Calculated mean nearest-neighbour distance and net spin moment per atom of films with (100) faces

We calculate the mean nearest-neighbour distance and net spin moment per atom of 8 films with (100) faces with PBEsol, using VASP 6.6.1, and collect the values in the table below.

```
crystal,crystal structure,film,mean nearest-neighbour distance (Å),net moment per atom (μB)
TiAu2(100),I4/mmm,8.5 Å,2.703,0.18
NaNiO2(100),C2/m,7.5 Å,1.943,0.25
FeNi3Pt(100),–,"7 Å, Pt at the surface",2.423,0.99
FeNi(100),Pmmn,7.5 Å,2.388,1.67
Co2C(100),Pnnm,6.5 Å,1.855,0.30
CrFe4(100),C2/m,5.7 Å,2.343,1.79
VCuTeO(100),P4/nmm,3.6 Å,2.163,0.50
Ni4Pd(100),C2/m,3.6 Å,2.398,0.67
```

Comparing the mean nearest-neighbour distance with the net spin moment per atom, we see no consistent pattern in this table. Splitting the table, we find a mean net spin moment per atom of 1.48 μB for the 3 crystals that contain iron and of 0.38 μB for the rest. CrFe4(100) has the largest net spin moment per atom in the table, 1.79 μB, and TiAu2(100) has the smallest, 0.18 μB.